# Formation energy and lattice parameter c computed for crystals with the wurtzite structure

The table below lists the formation energy and lattice parameter c of 11 crystals with the wurtzite structure, calculated with PBE in VASP.

```
crystal,formation energy (eV/atom),c (Å)
HgTe,-0.1561,7.7177
SiPb,0.4663,7.2708
RhGe,0.0211,6.9100
PdS,-0.0944,6.8811
WN,-0.0750,6.4622
TaN,-0.7712,6.1119
CdO,-1.0132,5.8204
BeS,-1.0537,5.6681
GeS,-0.1062,5.5951
ZnO,-1.4371,5.3051
BeO,-2.7620,4.4072
```

In general, a higher formation energy is accompanied by a larger lattice parameter c. An exception is WN: its formation energy (−0.0750 eV/atom) is higher than that of HgTe (−0.1561 eV/atom), yet its lattice parameter c (6.4622 Å) is smaller than that of HgTe (7.7177 Å). The 3 crystals that contain oxygen have a mean formation energy of −1.7374 eV/atom, compared with −0.2212 eV/atom for the remainder.